Crystals of space group C222 that contain oxygen compared by lattice parameter b and mean nearest-neighbour distance

Here you will find 18 crystals of space group C222 that contain oxygen, each with its lattice parameter b and mean nearest-neighbour distance as calculated in SevenNet 0.13.0 at the SevenNet-l3i5 level.

| crystal | b (Å) | mean nearest-neighbour distance (Å) |
|---|---|---|
| HfSi2GeO8 | 9.370 | 1.83 |
| ZrSi2O6 | 10.008 | 1.67 |
| NbSi2O6 | 10.019 | 1.67 |
| ZrTi2NbO8 | 10.069 | 2.01 |
| Ge2CO6 | 8.566 | 1.55 |
| Hf2VWO8 | 10.225 | 2.02 |
| Ti4GeSnO12 | 10.039 | 1.80 |
| Zr3TiO8 | 10.603 | 2.03 |
| TiSn2O6 | 10.249 | 1.88 |
| ZrHfSi2O8 | 9.908 | 1.85 |
| Si2GeO6 | 9.105 | 1.64 |
| Hf2GeO6 | 10.149 | 1.84 |
| Hf3NbO8 | 10.502 | 2.07 |
| Hf2SiGeO8 | 9.986 | 1.88 |
| ZrTi2MoO8 | 10.182 | 2.00 |
| HfTi2O6 | 10.351 | 1.84 |
| ZrHfV2O8 | 10.266 | 1.99 |
| Ti3WO8 | 9.854 | 1.96 |

Looking at the lattice parameter b, Ge2CO6 is at the low end of the table with 8.566 Å and Zr3TiO8 at the high end with 10.603 Å. A larger mean nearest-neighbour distance tends to come with a larger lattice parameter b in this table.

It does not hold for ZrTi2NbO8 and HfTi2O6. Here the crystal with the larger mean nearest-neighbour distance, ZrTi2NbO8 (2.01 Å against 1.84 Å), is also the one whose lattice parameter b is smaller (10.069 Å against 10.351 Å). On average, the lattice parameter b comes to 9.536 Å for the 6 crystals that contain germanium and to 10.186 Å for the remaining ones.